### Computed minimum optical phonon frequency and mean nearest-neighbour distance of crystals of two elements

Below are minimum optical phonon frequency and mean nearest-neighbour distance of 12 crystals of two elements, calculated with EAM using LAMMPS. The mean atomic mass follows directly from each formula and is not a result of the calculations.

```
crystal,mean atomic mass (u),min. optical phonon at Γ (cm⁻¹),mean nearest-neighbour distance (Å)
Ta3W5 (Pmmm),183,75.70,2.77
Ag2W3 (Fmmm),153,29.86,2.74
FeW3 (Fm-3m),152,188.86,2.68
TaAg5 (C2/m),120,28.11,2.79
Ag2Mo (Immm),104,86.21,2.81
NiAg3 (P4/mmm),96,84.51,2.75
FeMo7 (Im-3m),91,134.54,2.70
Ni2Pd (C2/c),75,90.76,2.55
Co3Pd (Cu3Au type),71,163.44,2.59
Al3Ag2 (P-3m1),59,52.78,2.70
CoNi4 (C2/m),59,156.65,2.49
TiCu (P4/nmm),56,166.83,2.61
```

As a rule, the entries with a larger mean nearest-neighbour distance are those with a lower minimum optical phonon frequency. Ag2Mo and Ag2W3 go against this: Ag2Mo has the larger mean nearest-neighbour distance of the two (2.81 Å against 2.74 Å), yet its minimum optical phonon frequency is higher, 86.21 cm⁻¹ against 29.86 cm⁻¹. At the top of the range in mean nearest-neighbour distance stands Ag2Mo with 2.81 Å. At the bottom stands CoNi4 with 2.49 Å.